## Minimum direct gaps for crystals that contain silicon

The minimum direct gaps of 12 crystals that contain silicon in this table come from G0W0@r2SCAN calculations in VASP. The crystal structures were relaxed beforehand with HSE06. Mean atomic mass is fixed by the formula, so it is not a result of these calculations.

| crystal | minimum direct gap (eV) | mean atomic mass (u) |
|---|---|---|
| SiGe (P-3m1) | 1.5 | 50 |
| ZnCu2SiTe4 (I-42m) | 1.0 | 91 |
| Cd4SiSnO8 (P2/m) | 2.0 | 52 |
| SiGe5N8 (Pm) | 4.6 | 36 |
| Si3Ge3N8 (R3) | 5.3 | 30 |
| CdCu2SiSe2S2 (Fmm2) | 1.4 | 61 |
| CdSiP2 (I-42d) | 2.0 | 51 |
| Si5SnN8 (Pm) | 5.3 | 27 |
| HfCd4SiO8 (P2/m) | 2.7 | 56 |
| Cd4SiGeO8 (P2/m) | 2.2 | 48 |
| InCuSi2O6 (R3) | 2.4 | 33 |
| SiGe (P6_3mc) | 1.5 | 50 |

3 crystals here contain nitrogen. Their minimum direct gap averages 5.1 eV, against 1.9 eV for the others. Where the minimum direct gap is larger, the mean atomic mass is usually lower. HfCd4SiO8 does not fit this trend. Its minimum direct gap is larger than that of SiGe (P-3m1) (2.7 eV against 1.5 eV), yet its mean atomic mass is higher (56 u against 50 u).